Electron affinity, ionisation energy and band gap of films that contain magnesium

For each of 8 films that contain magnesium, the workflow calculated the electron affinity, ionisation energy and band gap with r2SCAN, using VASP. The results are collected in the following table. The structures used here were relaxed beforehand with PBEsol, a separate method from the one used for the properties.

```
crystal            crystal structure                   film  electron affinity (eV)  ionisation energy (eV)  band gap (eV)
Mg2Sn(110)              antifluorite                 11.9 Å                    3.74                     3.9           0.16
Mg2Si(111)              antifluorite                 18.3 Å                    2.68                     3.3           0.65
KMgBi(100)                         –  7 Å, K at the surface                    3.01                     3.7           0.72
MgCd3Te2S2(11-20)                R3m                  8.7 Å                    3.85                     5.8           2.00
MgO2(11-20)                     R-3m                  4.8 Å                    1.92                     4.4           2.52
MgCdTe2(110)                   I-42d                  9.1 Å                    3.35                     5.9           2.53
MgCdSeS(11-20)                   R3m                  8.3 Å                    3.70                     6.4           2.65
MgGeO3(10-11)                    R-3                  8.2 Å                    3.26                     6.2           2.90
```

The largest band gap in this set belongs to MgGeO3(10-11) (2.90 eV), and the smallest band gap belongs to Mg2Sn(110) (0.16 eV). In general, a higher ionisation energy goes along with a larger band gap in these crystals, with some exceptions. Not every pair fits the tendency. The ionisation energy of Mg2Sn(110) (3.9 eV) is higher than that of Mg2Si(111) (3.3 eV), but the band gap of Mg2Sn(110), 0.16 eV, is smaller than the 0.65 eV found for Mg2Si(111). A mean band gap of 2.39 eV is found for the 3 crystals that contain cadmium, and one of 1.39 eV for the remaining crystals.